The following table lists 11 crystals that contain gold together with their Fermi velocity and density of states near the Fermi level, values that were obtained from WC calculations carried out in FLEUR. The crystal structures used in these calculations had previously been relaxed with PBEsol. Whereas the other quantities were calculated, the mean atomic mass is obtained directly from the formula of each crystal.

```
crystal            mean Fermi velocity (×10⁵ m/s)  DOS within 0.2 eV of the Fermi level (states/eV per atom)  mean atomic mass (u)
Zn3Au (R-3m)                                10.15                                                       0.28                  98.3
Ag3Au (R-3m)                                13.33                                                       0.27                 130.1
Ag2AuSn (P-6m2)                              9.62                                                       0.42                 132.9
LiAu2 (CdI2 type)                           11.95                                                       0.25                 133.6
AgAuSn2 (P-3m1)                             10.50                                                       0.35                 135.6
AuSn2 (fluorite)                             9.61                                                       0.53                 144.8
YInAu2 (Heusler)                             8.38                                                       0.41                 149.4
AgAu2Sb (P-6m2)                              8.34                                                       0.44                 155.9
AuSn (NiAs type)                            11.40                                                       0.32                 157.8
ZrAu2 (I4/mmm)                               2.50                                                       0.54                 161.7
AgAu2Bi (F-43m)                             10.06                                                       0.40                 177.7
```

The highest density of states near the Fermi level in the table is found for ZrAu2, namely 0.54 states/eV per atom, and the lowest for LiAu2, namely 0.25 states/eV per atom. In most cases, a crystal whose density of states near the Fermi level is higher than that of another has the lower Fermi velocity of the two, though some pairs depart from this pattern. The comparison between Ag3Au and LiAu2 does not fit this picture. The density of states near the Fermi level of Ag3Au is 0.27 states/eV per atom, higher than the 0.25 states/eV per atom of LiAu2, but the Fermi velocity of Ag3Au is higher, at 13.33 ×10⁵ m/s compared with 11.95 ×10⁵ m/s.